Crystals that contain nitrogen and their volume per atom and density

The table holds calculated volume per atom and density. It covers 13 crystals that contain nitrogen. The calculations used PET-MAD-S 1.6 in UPET 0.3.1. Unlike the other columns, the mean atomic mass follows from the formula.

```json
[
  {"crystal": "RbYCdN2", "structure": "P222", "mean atomic mass (u)": 63.0, "volume per atom (Å³)": 24.7, "density (g/cm³)": 4.24},
  {"crystal": "AlGa3In4PN7", "structure": "Pm", "mean atomic mass (u)": 51.5, "volume per atom (Å³)": 14.2, "density (g/cm³)": 6.04},
  {"crystal": "CaZrN2", "structure": "R-3m", "mean atomic mass (u)": 39.8, "volume per atom (Å³)": 13.2, "density (g/cm³)": 4.99},
  {"crystal": "ScAl2InN4", "structure": "P3m1", "mean atomic mass (u)": 33.7, "volume per atom (Å³)": 12.7, "density (g/cm³)": 4.43},
  {"crystal": "ScAl2InN4", "structure": "Pmm2", "mean atomic mass (u)": 33.7, "volume per atom (Å³)": 11.8, "density (g/cm³)": 4.73},
  {"crystal": "ZrHf4N5", "structure": "Immm", "mean atomic mass (u)": 87.5, "volume per atom (Å³)": 11.7, "density (g/cm³)": 12.38},
  {"crystal": "YSc4GaN6", "structure": "P2/m", "mean atomic mass (u)": 35.2, "volume per atom (Å³)": 11.6, "density (g/cm³)": 5.04},
  {"crystal": "Hf3TiCN3", "structure": "R3m", "mean atomic mass (u)": 79.7, "volume per atom (Å³)": 11.3, "density (g/cm³)": 11.66},
  {"crystal": "ScAl3N4", "structure": "Pm", "mean atomic mass (u)": 22.7, "volume per atom (Å³)": 11.3, "density (g/cm³)": 3.33},
  {"crystal": "AlGa2N3", "structure": "Cc", "mean atomic mass (u)": 34.7, "volume per atom (Å³)": 11.1, "density (g/cm³)": 5.22},
  {"crystal": "TaNb2N3", "structure": "Amm2", "mean atomic mass (u)": 68.1, "volume per atom (Å³)": 10.9, "density (g/cm³)": 10.40},
  {"crystal": "Ti4C3N", "structure": "Pm-3m", "mean atomic mass (u)": 30.2, "volume per atom (Å³)": 10.1, "density (g/cm³)": 4.99},
  {"crystal": "Ti2NbVN4", "structure": "Cmmm", "mean atomic mass (u)": 37.0, "volume per atom (Å³)": 9.6, "density (g/cm³)": 6.40}
]
```

The mean atomic mass and the density tend to rise together. A higher mean atomic mass usually comes with a higher density. Not every pair fits. For RbYCdN2 the mean atomic mass is 63.0 u and the density is 4.24 g/cm³. For AlGa2N3 they are 34.7 u and 5.22 g/cm³. The density of RbYCdN2 is lower, although its mean atomic mass is higher. For RbYCdN2 the mean atomic mass is higher than for AlGa2N3. The density of RbYCdN2 is nonetheless lower. This follows from the volumes per atom, 24.7 Å³ for RbYCdN2 and 11.1 Å³ for AlGa2N3.